Crystals of three elements: volume per atom and density

Using PBE+rVV10L in VASP 6.6.1, we calculated the volume per atom and density of 8 crystals of three elements, and the results are listed below. The mean atomic mass is not a calculated result. It follows directly from the formula.

| crystal | volume per atom (Å³) | mean atomic mass (u) | density (g/cm³) |
|---|---|---|---|
| W2MoSi6 (Fmmm) | 13.584 | 70.2 | 8.586 |
| ZrHf3C4 (Pm-3m) | 12.599 | 84.3 | 11.116 |
| FeSeS (Pmn2_1) | 14.942 | 55.6 | 6.182 |
| AlBP2 (P-4m2) | 15.912 | 24.9 | 2.602 |
| PbTiO3 (cubic perovskite) | 12.303 | 60.6 | 8.181 |
| MoSeS (R3m) | 19.380 | 69.0 | 5.912 |
| MoTeS (R3m) | 21.419 | 85.2 | 6.606 |
| Mn3RhN (Pm-3m) | 10.490 | 56.3 | 8.919 |

For volume per atom, the extremes are MoTeS (21.419 Å³), with the largest value, and Mn3RhN (10.490 Å³), with the smallest value. A larger volume per atom mostly comes with a lower density in this table, though not in every case. Exceptions exist. Take MoTeS: its volume per atom, 21.419 Å³, is larger than that of AlBP2, 15.912 Å³. Yet its density, 6.606 g/cm³, is higher than that of AlBP2, 2.602 g/cm³. Why is MoTeS denser than AlBP2 when its volume per atom is larger? Its mean atomic mass is 85.2 u, while that of AlBP2 is 24.9 u. With density equal to mean atomic mass over volume per atom, the heavier atoms outweigh the extra volume. Splitting the table, the 3 entries that contain sulfur come out at a mean volume per atom of 18.580 Å³, compared with 12.978 Å³ for the remainder.